# Point defects in crystals that contain gallium: distance to the site's neighbours and maximum gap near the Fermi level

This table holds 11 point defects in crystals that contain gallium. Each row gives the distance to the site's neighbours and maximum gap near the Fermi level, calculated with PBE+D3(BJ) in VASP.

```
crystal      crystal structure                                                                defect  mean distance to neighbours (Å)  max. gap near the Fermi level (eV)
GaP                zinc blende                                            Se-doped, cell of 32 atoms                           2.5296                                1.43
Ga3InSe4                    Cm                                                              8.33% Si                           2.4266                                0.38
Ga3InSe3S                 P3m1                                                              8.33% Hg                           2.6255                                0.55
Ga4In2Se3S3                 Cm                                                              8.33% Si                           2.3414                                0.69
GaIn3S4                   P3m1                                            Sn-doped, cell of 32 atoms                           2.6693                                0.51
Ga2TeSe                    R3m  Cl-doped, −0.5% biaxial strain in the (0001) plane, cell of 28 atoms                           2.6155                                0.38
Ga4SeS3                   P3m1                                                                25% Zn                           2.3055                                0.86
GaInS2                     R3m                                                              7.14% Sb                           2.6243                                0.38
Ga2In6Se5S3               P3m1                                                              5.56% Pb                           2.7454                                0.24
GaInSe2                    R3m     I-doped, +2% biaxial strain in the (0001) plane, cell of 28 atoms                           2.8635                                0.20
GaInTeSe                   R3m                                            Bi-doped, cell of 28 atoms                           2.7123                                0.26
```

Se-doped GaP has the largest maximum gap near the Fermi level in the table, at 1.43 eV. I-doped GaInSe2 has the smallest, at 0.20 eV. Crystals with a larger distance to the site's neighbours mostly have a smaller maximum gap near the Fermi level.

Ga3InSe4 with 8.33% Si has a distance to the site's neighbours of 2.4266 Å and a maximum gap near the Fermi level of 0.38 eV. Ga3InSe3S with 8.33% Hg has a larger distance to the site's neighbours, 2.6255 Å. Its maximum gap near the Fermi level, 0.55 eV, is nonetheless larger. This pair goes against the trend. The mean maximum gap near the Fermi level is 0.40 eV for the 8 crystals that contain indium and 0.89 eV for all others.